This table gives calculated values of the electron affinity, ionisation energy and mean nearest-neighbour distance for 7 films that contain rubidium. All calculations were carried out with PBEsol in GPAW.

| crystal | crystal structure | film | electron affinity (eV) | ionisation energy (eV) | mean nearest-neighbour distance (Å) |
|---|---|---|---|---|---|
| Rb2S(010) | Pnma | 5.0 Å | 0.956 | 2.23 | 3.1235 |
| RbLiSe(100) | P4/nmm | 11.4 Å | 1.941 | 4.00 | 2.8047 |
| RbYCdAs2(010) | Cmc2_1 | 15.0 Å | 3.110 | 3.49 | 2.8158 |
| RbBSe3(001) | P2_1/c | 11.9 Å | 3.140 | 4.70 | 2.3074 |
| RbFeS2(001) | C2/c | 9.5 Å | 4.386 | 4.52 | 2.4026 |
| Rb3Tl2AuS3(100) | – | 10 Å, Tl at the surface | 4.460 | 4.57 | 2.8383 |
| CsRbSiI5Br(010) | Imm2 | 4.0 Å | 4.484 | 5.49 | 2.8393 |

The electron affinity ranges from 0.956 eV for Rb2S(010) to 4.484 eV for CsRbSiI5Br(010). There is a general tendency for the ionisation energy to rise with the electron affinity: a larger electron affinity mostly goes with a higher ionisation energy. Compare RbYCdAs2(010) with RbLiSe(100): RbYCdAs2(010) has the larger electron affinity (3.110 eV against 1.941 eV) but the lower ionisation energy (3.49 eV against 4.00 eV).